## Density of states near the Fermi level and volume per atom in a set of crystals of four elements

Here are 9 crystals of four elements. The columns show density of states near the Fermi level and volume per atom. These are calculated values. The method is vdW-DF-C09, and the program is SIESTA.

```
crystal     structure  DOS within 0.2 eV of the Fermi level (states/eV per atom)  volume per atom (Å³)
AlBSbN            R3m                                                      0.136                14.728
Sr2NbPbO6      P4/mmm                                                      0.085                14.770
Ba2NbPbO6      P4/mmm                                                      0.084                15.395
AlBSbN           Pmm2                                                      0.238                16.104
InBSbN            R3m                                                      0.125                17.520
In2CuAg4Au       Pmm2                                                      0.305                17.548
InB3SbN3         Pmm2                                                      0.196                18.721
LuYGa2In4        Pmm2                                                      0.395                22.039
Nb2TeSe2S        P3m1                                                      1.065                22.369
```

The volume per atom tends to follow the density of states near the Fermi level. Crystals whose density of states near the Fermi level is higher mostly have a volume per atom that is larger. AlBSbN (R3m) and Ba2NbPbO6 break this trend. AlBSbN (R3m) has the higher density of states near the Fermi level of the two, 0.136 states/eV per atom against 0.084 states/eV per atom. Yet its volume per atom is smaller: 14.728 Å³ against 15.395 Å³.

These calculations do not show whether every crystal here can be made. Some exist only on paper.